Distance to the site's neighbours and change in volume per atom of point defects in crystals that contain zinc

The table gives calculated values for 6 point defects in crystals that contain zinc. It shows the distance to the site's neighbours and change in volume per atom. We used PBE in VASP 6.6.1 for all of them.

| crystal | crystal structure | defect | mean distance to neighbours (Å) | change in volume (%) |
|---|---|---|---|---|
| Cu2ZnSnSe4 | I-42m | Bi-doped, cell of 32 atoms | 2.79 | 1.08 |
| MgZn2Cd2O5 | R3m | Ga-doped, cell of 30 atoms | 1.90 | -1.58 |
| Sr2ZnBi2 | Ibam | 25% La | 3.39 | -2.33 |
| MgZn3Cd2O6 | P3m1 | In-doped, cell of 36 atoms | 2.10 | 0.24 |
| Mg7ZnO8 | P2/m | 6.25% Cl | 2.39 | 6.99 |
| ZnAu | CsCl type | 6.25% In | 2.89 | 1.28 |

Mg7ZnO8 with 6.25% Cl has the largest change in volume per atom in the table, at 6.99 %. Sr2ZnBi2 with 25% La has the smallest change in volume per atom, at -2.33 %. Looking at the distance to the site's neighbours and the change in volume per atom together, we find no clear relation between them.